Calculations with r2SCAN in VASP 6.6.1 gave the density of states near the Fermi level and defect formation energy for 10 nitrogen interstitials, which are tabulated below.

```
crystal	crystal structure	defect	DOS within 0.4 eV of the Fermi level (states/eV per atom)	defect formation energy (eV)
Ta8W	I4/mmm	N interstitial, cell of 28 atoms	0.976	-2.85
ThGa	Pnma	N interstitial, cell of 33 atoms	0.756	-2.52
AgMo3	P2/m	N interstitial, cell of 25 atoms	0.637	-0.73
TaNbN	P31m	N interstitial, cell of 28 atoms	0.418	-1.41
GaIn2Te3	P-3m1	N interstitial, cell of 25 atoms	0.378	1.84
VB2	P6/mmm	N interstitial, cell of 25 atoms	0.367	5.14
Ta2NbC3	P-3m1	N interstitial, cell of 25 atoms	0.298	3.99
Cu3Ge	P6_3/mmc	N interstitial, cell of 25 atoms	0.278	2.41
Pt2SiGe	P2_1/m	N interstitial, cell of 33 atoms	0.240	1.85
Ta4N5	I4/m	N interstitial, cell of 37 atoms	0.154	4.66
```

The defect formation energy tended to fall as the density of states near the Fermi level rose. The tendency did not hold for the N interstitial in VB2 compared with the N interstitial in Pt2SiGe: with a higher density of states near the Fermi level (0.367 states/eV per atom against 0.240 states/eV per atom), the N interstitial in VB2 had a higher defect formation energy, 5.14 eV against 1.85 eV. All defects were neutral. Defect energies were calculated with the pure elements as the source and sink of exchanged atoms.